The table below holds 7 crystals with the zinc-blende structure. Its columns give the band gaps. The values come from calculations with AM05 in SIESTA 5.4.2. Before these calculations, all structures had been relaxed with PBE. The column for mean atomic mass comes from the chemical formula alone.

```
crystal  band gap (eV)  mean atomic mass (u)
GeSn              0.00                  95.7
CrSb              0.00                  86.9
GePb              0.00                 139.9
ZnSe              1.30                  72.2
AlP               1.52                  29.0
AlAs              1.53                  51.0
MgO               3.42                  20.2
```

The mean atomic mass and the band gap tend to move in opposite directions. A higher mean atomic mass mostly comes with a smaller band gap. One exception is AlAs against AlP. AlAs has the higher mean atomic mass (51.0 u against 29.0 u). Yet its band gap is larger: 1.53 eV against 1.52 eV.